**Crystals of space group Cmcm that contain arsenic: calculated density, formation energy and mean nearest-neighbour distance**

We calculated the density, formation energy and mean nearest-neighbour distance of 6 crystals of space group Cmcm that contain arsenic at the MACE-MPA-0 level with MACE. The values are listed in the table below. We note that the mean atomic mass follows from the composition and was not computed.

```
crystal	mean atomic mass (u)	density (g/cm³)	formation energy (eV/atom)	mean nearest-neighbour distance (Å)
Ti2As2O	52.3	3.620	-1.2366	2.0949
EuRh2SiAs	92.2	8.486	-0.9482	2.5567
Li9Sb2As	31.7	2.841	-0.6443	2.6189
Li2AgAs	49.2	4.511	-0.4555	2.6184
MgAs2O5	31.8	4.302	-1.5790	1.9039
Ba4BiAs	138.9	5.464	-0.7837	3.4946
```

The values of formation energy span the interval between -1.5790 eV/atom, for MgAs2O5, and -0.4555 eV/atom, for Li2AgAs. On the whole, the mean nearest-neighbour distance tends to be larger where the formation energy is higher. Li2AgAs and Ba4BiAs depart from this trend: Li2AgAs has the higher formation energy (-0.4555 eV/atom against -0.7837 eV/atom), yet its mean nearest-neighbour distance is smaller (2.6184 Å against 3.4946 Å).